**Tabulated band gaps for crystals of space group P-42_1m that contain oxygen**

Calculated values of the band gaps are given below for 8 crystals of space group P-42_1m that contain oxygen. They were obtained with HSE06, using VASP 6.6.1. Relaxation of the crystal structures had been carried out with r2SCAN before the present calculations were made. No calculation enters the mean atomic mass, which is fixed by the formula of each crystal.

```json
[
  {"crystal": "Ta2PdO6", "mean atomic mass (u)": 63, "band gap (eV)": 1.7},
  {"crystal": "RuWO4", "mean atomic mass (u)": 58, "band gap (eV)": 0.9},
  {"crystal": "MgBi2O6", "mean atomic mass (u)": 60, "band gap (eV)": 0.0},
  {"crystal": "MgAs2O6", "mean atomic mass (u)": 30, "band gap (eV)": 1.9},
  {"crystal": "MgSb2O6", "mean atomic mass (u)": 40, "band gap (eV)": 1.8},
  {"crystal": "TiTaO4", "mean atomic mass (u)": 49, "band gap (eV)": 1.7},
  {"crystal": "HfNbO4", "mean atomic mass (u)": 56, "band gap (eV)": 0.0},
  {"crystal": "HfSiO4", "mean atomic mass (u)": 45, "band gap (eV)": 4.9}
]
```

As a rule, though not without exceptions, the crystals with the larger band gaps are those with the lower mean atomic masses. The tendency does not hold for Ta2PdO6 and HfNbO4. Here Ta2PdO6 has the larger band gap (1.7 eV, against 0.0 eV for HfNbO4), but its mean atomic mass, 63 u, is higher than the 56 u found for HfNbO4. In the series MgAs2O6 1.9 eV, MgSb2O6 1.8 eV, MgBi2O6 0.0 eV, in which a single element is replaced by the next one down its group, the band gap falls at each step.